Computed distance to the site's neighbours and substitution energy for point defects in crystals that contain sulfur

Listed here are 8 point defects in crystals that contain sulfur with their distance to the site's neighbours and substitution energy, calculated with SevenNet-0 in SevenNet 0.13.0.

| crystal | crystal structure | defect | mean distance to neighbours (Å) | substitution energy (eV) |
|---|---|---|---|---|
| In2CuS4 | spinel | Ge-doped, cell of 28 atoms | 2.46 | 0.4 |
| SnSO | P2_13 | F-doped, cell of 48 atoms | 2.36 | −0.8 |
| Pt4Se7S | – | V-doped, sheet, cell of 24 atoms | 2.51 | −1.1 |
| Mg4ZnHgSe2S4 | Cm | Bi-doped, cell of 24 atoms | 2.76 | 2.5 |
| MgCdSeS | Pmm2 | Sb-doped, cell of 24 atoms | 2.78 | 2.4 |
| CoSbS | Pmn2_1 | Bi-doped, cell of 24 atoms | 2.64 | 0.6 |
| MgCdS2 | R-3m | In-doped, cell of 28 atoms | 2.73 | 0.3 |
| GeS | – | As-doped, sheet, cell of 32 atoms | 2.60 | 1.0 |

Of all entries, Sb-doped MgCdSeS has the largest distance to the site's neighbours (2.78 Å). F-doped SnSO has the smallest (2.36 Å). In general, a higher substitution energy goes with a larger distance to the site's neighbours, with some exceptions. The tendency does not hold for As-doped GeS and In-doped MgCdS2. Although the substitution energy of As-doped GeS is higher (1.0 eV against 0.3 eV), its distance to the site's neighbours is smaller (2.60 Å against 2.73 Å). The 3 crystals that contain magnesium have a mean distance to the site's neighbours of 2.76 Å. The others have a mean of 2.51 Å. All defects are neutral, and their energies refer to exchange of atoms with the pure elements.